**Crystals of space group Cm that contain carbon compared by lattice parameter a and band gap**

The table below lists the lattice parameter a and band gap of 10 crystals of space group Cm that contain carbon, as calculated with HSE06 in the unnamed code. The column for mean atomic mass is included for comparison. It is fixed by the formula rather than obtained from the calculations.

| crystal | a (Å) | band gap (eV) | mean atomic mass (u) |
|---|---|---|---|
| Cu2AgC3S3N3 | 7.00 | 3.31 | 34 |
| Si2GeC | 6.02 | 1.49 | 35 |
| CuAg2C3S3N3 | 7.26 | 3.26 | 38 |
| Ag3TeC3S2N3 | 7.76 | 3.17 | 49 |
| Ag3Te2C3SN3 | 8.02 | 2.96 | 57 |
| TiW2CN2 | 7.46 | 0.00 | 76 |
| SiGe6Sn4C | 7.06 | 0.00 | 79 |
| NbW2CN2 | 7.56 | 0.00 | 83 |
| HfNbC | 5.56 | 0.00 | 94 |
| TaW2CN2 | 7.56 | 0.00 | 98 |

- Dividing the table into the 4 crystals that contain sulfur and those that do not gives mean band gap values of 3.17 eV and 0.25 eV respectively.
- On the whole, the band gap is smaller where the mean atomic mass is higher, though the tendency is not without exceptions.
- Not every pair fits, however. For Ag3TeC3S2N3 and Si2GeC the mean atomic mass is 49 u and 35 u, and the band gap is 3.17 eV and 1.49 eV, so the higher mean atomic mass here goes with the larger band gap.